For 13 films with (100) faces the calculated surface energy, ionisation energy, minimum direct gap and mean nearest-neighbour distance are given below. The calculations used PBEsol and were run in VASP 6.6.1.

```
crystal          crystal structure   film  surface energy (J/m²)  ionisation energy (eV)  minimum direct gap (eV)  mean nearest-neighbour distance (Å)
Li3Al2GaO6(100)               C2/m  4.3 Å                   2.02                   4.589                      2.3                               1.7885
AlB2N3(100)                  I-4m2  5.4 Å                   0.95                   5.616                      2.8                               1.5023
AlGa4AsP4(100)                Imm2  5.8 Å                   0.91                   5.331                      0.7                               2.3531
Ga3AsN2(100)                  Imm2  6.9 Å                   0.85                   5.277                      1.5                               1.9843
MgF2(100)                   rutile  6.9 Å                   0.77                   9.475                      6.6                               1.9392
Pb4TeSeS2(100)                C2/m  7.0 Å                   0.62                   5.222                      0.4                               2.7657
GaAlAs2(100)                Pmn2_1  4.0 Å                   0.62                   5.445                      1.7                               2.3963
AlGa4As4P(100)                Imm2  4.0 Å                   0.62                   5.370                      1.6                               2.3611
AlGa4Sb5(100)                 Imm2  8.7 Å                   0.58                   4.600                      0.6                               2.6419
Pb5TeSe4(100)                 C2/m  6.3 Å                   0.51                   4.605                      0.6                               2.8496
Cd3TeSeS(100)                 Imm2  4.4 Å                   0.28                   5.360                      1.6                               2.5426
Sb2PClO(100)                P4/nmm  3.9 Å                   0.22                   4.955                      0.7                               2.3786
LiCuBr2(100)                Pmn2_1  4.0 Å                   0.14                   5.368                      2.6                               2.3639
```

On the whole, the ionisation energy rises with the minimum direct gap: where the minimum direct gap is larger, the ionisation energy is mostly higher too. Compare Li3Al2GaO6(100) and AlGa4AsP4(100): minimum direct gap 2.3 eV and 0.7 eV, ionisation energy 4.589 eV and 5.331 eV. Here the crystal with the larger minimum direct gap has the lower ionisation energy, against the trend. The highest ionisation energy in the table belongs to MgF2(100) (9.475 eV), the lowest to Li3Al2GaO6(100) (4.589 eV).